## Gap between filled and empty levels and maximum atomic spin moment in point defects in crystals that contain silicon

For 7 point defects in crystals that contain silicon, the table gives the gap between filled and empty levels and maximum atomic spin moment as calculated with PBEsol0 in VASP 6.6.1. The structures come from an earlier relaxation with PBEsol.

```
crystal   crystal structure                                                                                         defect  gap between filled and empty levels (eV)  max. spin moment of an atom (μB)
Si3Ge3N8                P-6                                                                                       8.33% Al                                      1.13                               0.3
Si2GeN4                  Cc                                                               N interstitial, cell of 29 atoms                                      2.89                               0.3
ZnSiN2                  R3m  N vacancy (next to 3 Si and 1 Zn), −1.2% biaxial strain in the (0001) plane, cell of 27 atoms                                      0.00                               0.1
TiSi2O6                  C2                                                                      V-doped, cell of 36 atoms                                      3.63                               0.9
SiGe            zinc blende                                                                   Si vacancy, cell of 53 atoms                                      0.63                               0.2
Si2GeO6                  C2                                                                     In-doped, cell of 36 atoms                                      0.00                               0.2
Si3N4                  P31c                                                      close pair of C dopants, cell of 28 atoms                                      2.83                               0.4
```

The maximum atomic spin moment is largest for V-doped TiSi2O6 and smallest for the N vacancy in ZnSiN2: 0.9 μB against 0.1 μB. On the whole, the crystals with the larger gap between filled and empty levels also have the larger maximum atomic spin moment. Compare the N interstitial in Si2GeN4 and Si3N4 (close pair of C dopants). The gap between filled and empty levels of the N interstitial in Si2GeN4 is larger, 2.89 eV against 2.83 eV, but its maximum atomic spin moment is smaller: 0.3 μB against 0.4 μB.